# Computed formation energy and mean nearest-neighbour distance of crystals that contain ruthenium

The table below lists the formation energy and mean nearest-neighbour distance of 9 crystals that contain ruthenium, all calculated with PET-OMAD-S in UPET.

| crystal | formation energy (eV/atom) | mean nearest-neighbour distance (Å) |
|---|---|---|
| TiRu4Si3 (Im-3m) | -0.832 | 2.54 |
| TiTaRu2 (P4/mmm) | -0.541 | 2.66 |
| HfAl2Ru (F-43m) | -0.445 | 2.73 |
| LaRu3SiSb (P-6m2) | -0.414 | 2.62 |
| Ti3Ta3Cu2Ru4 (P-3m1) | -0.325 | 2.63 |
| TiNbAl4CuRu (Pmm2) | -0.314 | 2.62 |
| RuMo3Si8 (Cmmm) | -0.246 | 2.48 |
| CdRuSbP (R3m) | 0.061 | 2.37 |
| RuWN2 (R-3m) | 0.267 | 2.14 |

HfAl2Ru shows the largest mean nearest-neighbour distance in this set, 2.73 Å, and RuWN2 the smallest, 2.14 Å. Sorting the table by formation energy shows the mean nearest-neighbour distance mostly falling, so crystals with a higher formation energy usually have a smaller mean nearest-neighbour distance. Ti3Ta3Cu2Ru4 and TiRu4Si3 break the pattern: Ti3Ta3Cu2Ru4 has the higher formation energy of the two (-0.325 eV/atom versus -0.832 eV/atom), and still its mean nearest-neighbour distance (2.63 Å) is larger than that of TiRu4Si3 (2.54 Å).